### Distance to the site's neighbours and change in volume per atom across point defects in crystals that contain palladium

The table lists distance to the site's neighbours and change in volume per atom for 10 point defects in crystals that contain palladium. We compute every value with LDA, running GPAW.

| crystal | crystal structure | defect | mean distance to neighbours (Å) | change in volume (%) |
|---|---|---|---|---|
| Ti3PdSi4 | Pm | 25% Bi | 2.87 | 13.30 |
| Cu3Pd2 | P4/mmm | 16.7% Au | 2.77 | 4.79 |
| PdPtSi2 | Pmc2_1 | 25% As, +2.4% biaxial strain in the (010) plane | 2.67 | 2.03 |
| LiAl2Pd | Heusler | Ag-doped, cell of 32 atoms | 2.64 | 1.08 |
| LaPd2Si2 | I4/mmm | 25% Al, +1.5% biaxial strain in the (001) plane | 2.53 | 1.04 |
| AgAuPd4Sn4 | Pm | 25% Sb | 2.87 | 0.72 |
| SrPd2Ge2 | I4/mmm | 25% As | 2.53 | -0.10 |
| CoNiPd2Ge4 | Pm | 25% Ga | 2.56 | -0.42 |
| PdSe2 | Pa-3 | 12.5% Cu | 2.51 | -0.83 |
| Ni2Pd4Ge3 | Amm2 | 25% Li | 2.52 | -3.11 |

If we split the table, the 3 crystals that contain germanium average 2.54 Å in distance to the site's neighbours, while the rest average 2.69 Å. If we compare any two crystals, the one with the larger change in volume per atom most often has the larger distance to the site's neighbours as well. One exception shows up with PdPtSi2 with 25% As and AgAuPd4Sn4 with 25% Sb: PdPtSi2 with 25% As has the larger change in volume per atom (2.03 % against 0.72 %), and still its distance to the site's neighbours is smaller, 2.67 Å against 2.87 Å.